## Crystals of space group C2/c compared by net spin moment per atom and band gap

The net spin moment per atom and band gap of 7 crystals of space group C2/c were calculated with r2SCAN, using the unnamed plane-wave code, and are collected in the table. Before these calculations, the structures were relaxed with PBE. The mean atomic mass column is obtained from the formula, not from the calculations.

<table>
<tr><th>crystal</th><th>net moment per atom (μB)</th><th>mean atomic mass (u)</th><th>band gap (eV)</th></tr>
<tr><td>Cr2Cl5</td><td>1.00</td><td>40</td><td>0.52</td></tr>
<tr><td>Cr2F5</td><td>1.00</td><td>28</td><td>0.70</td></tr>
<tr><td>Cr2Br5</td><td>1.00</td><td>72</td><td>0.46</td></tr>
<tr><td>Mo2F5</td><td>1.00</td><td>41</td><td>1.40</td></tr>
<tr><td>FeHO2</td><td>0.00</td><td>22</td><td>1.43</td></tr>
<tr><td>FeGeO3</td><td>0.80</td><td>35</td><td>0.00</td></tr>
<tr><td>TiVO4</td><td>0.17</td><td>27</td><td>0.00</td></tr>
</table>

Across this table, the band gap gives no clear guide to the mean atomic mass. In the series Cr2F5 0.70 eV, Cr2Cl5 0.52 eV, Cr2Br5 0.46 eV, only one element changes, going down a group, and the band gap falls at each step.